The table lists band gap, formation energy and volume per atom for 9 crystals that contain oxygen, calculated at the PBE level with VASP 6.6.1. The column of mean atomic mass follows directly from each formula.

```
crystal	band gap (eV)	mean atomic mass (u)	formation energy (eV/atom)	volume per atom (Å³)
Ta2VO6 (Cmmm)	0.000	56.5	-2.63	11.604
NaInSi2O6 (C2/c)	3.476	29.0	-2.39	12.130
WSi3O8 (C2/m)	0.000	33.0	-2.23	8.931
ZnIn2SiO6 (R-3)	1.573	41.9	-1.75	10.823
SrCaIr2O6 (Amm2)	0.000	60.8	-1.66	12.153
Zr3O (R-3c)	0.000	72.4	-1.41	18.071
Zr3O (R32)	0.000	72.4	-1.41	18.057
SrSeO4 (F-43m)	2.933	38.4	-1.38	18.162
ZnCd5O6 (C2/m)	0.000	60.3	-1.04	13.122
```

A higher formation energy tends to go with a larger volume per atom. WSi3O8 and Ta2VO6 run against this trend. The formation energy of WSi3O8 is higher (−2.23 eV/atom against −2.63 eV/atom), but its volume per atom is smaller (8.931 Å³ against 11.604 Å³). Crystals that contain silicon (3 in total) average 10.628 Å³ in volume per atom, the others 15.195 Å³. PBE usually gives band gaps smaller than measured. Densities from PBE are usually slightly too low, since its volumes are slightly larger than measured. Whether every one of these crystals can be made is not shown by these calculations. Some exist only on paper.